### Calculated defect formation energy, density of states near the Fermi level and outward shift of the neighbours for point defects in crystals that contain ruthenium

Below are 9 point defects in crystals that contain ruthenium. We calculated their defect formation energy, density of states near the Fermi level and outward shift of the neighbours with PBEsol, using VASP 6.6.1.

| crystal | crystal structure | defect | defect formation energy (eV) | DOS within 0.4 eV of the Fermi level (states/eV per atom) | mean outward shift of neighbours (Å) |
|---|---|---|---|---|---|
| TaNbRu6 | P4/mmm | Ru vacancy (next to 4 Nb and 8 Ru), cell of 31 atoms | 2.57 | 1.08 | -0.009 |
| Ru | fcc | Ru vacancy, cell of 26 atoms | 2.77 | 1.05 | 0.027 |
| Ir6Ru | C2/m | Ir vacancy (next to 10 Ir and 2 Ru), cell of 27 atoms | 2.15 | 0.95 | -0.024 |
| NbRuO4 | Cmmm | O vacancy (next to 1 Nb and 2 Ru), cell of 23 atoms | 4.01 | 0.56 | -0.381 |
| IrRuO4 | P-42_1m | O vacancy (next to 2 Ir and 1 Ru), cell of 23 atoms | 3.58 | 0.49 | -0.147 |
| Al4CuRu | I422 | Ru vacancy, cell of 23 atoms | 2.17 | 0.44 | -0.052 |
| RuTe2 | Pa-3 | Ru vacancy, cell of 23 atoms | 1.21 | 0.40 | 0.011 |
| RuPbO4 | P-42_1m | Ru vacancy, cell of 23 atoms | 5.00 | 0.40 | 0.246 |
| RuSi | CsCl type | Si-on-Ru antisite, cell of 32 atoms | 2.63 | 0.26 | 0.045 |

Plot outward shift of the neighbours against defect formation energy for these crystals. The points show no clear pattern. Of all crystals in the table, the Ru vacancy in RuPbO4 has the highest defect formation energy (5.00 eV). The Ru vacancy in RuTe2 has the lowest defect formation energy (1.21 eV). Split the table into two groups. The 3 crystals that contain oxygen have a mean defect formation energy of 4.20 eV. The rest have a mean of 2.25 eV. Defect energies here refer to the pure elements as the source and sink of atoms. The defects are neutral.